## Computed density and mean nearest-neighbour distance: crystals of space group R-3m

LAMMPS calculations with EAM give the density and mean nearest-neighbour distance listed here for 13 crystals of space group R-3m.

| crystal | density (g/cm³) | mean nearest-neighbour distance (Å) |
|---|---|---|
| Fe4CoNi2 | 8.23 | 2.46 |
| Ni4Pd | 9.55 | 2.50 |
| Ni2Cu3 | 8.94 | 2.51 |
| NiCu3 | 8.93 | 2.53 |
| Co5Ag2 | 9.27 | 2.54 |
| FeCu4 | 8.71 | 2.55 |
| FePd3 | 11.10 | 2.66 |
| CoAg | 9.69 | 2.72 |
| PdPt | 17.00 | 2.74 |
| WMo | 14.65 | 2.74 |
| TaMo3 | 12.10 | 2.75 |
| Al4Ag | 4.31 | 2.86 |
| MgTi | 3.06 | 2.95 |

The mean nearest-neighbour distance does not follow the density in any clear way here. MgTi has the largest mean nearest-neighbour distance in the table, 2.95 Å, and Fe4CoNi2 the smallest, 2.46 Å.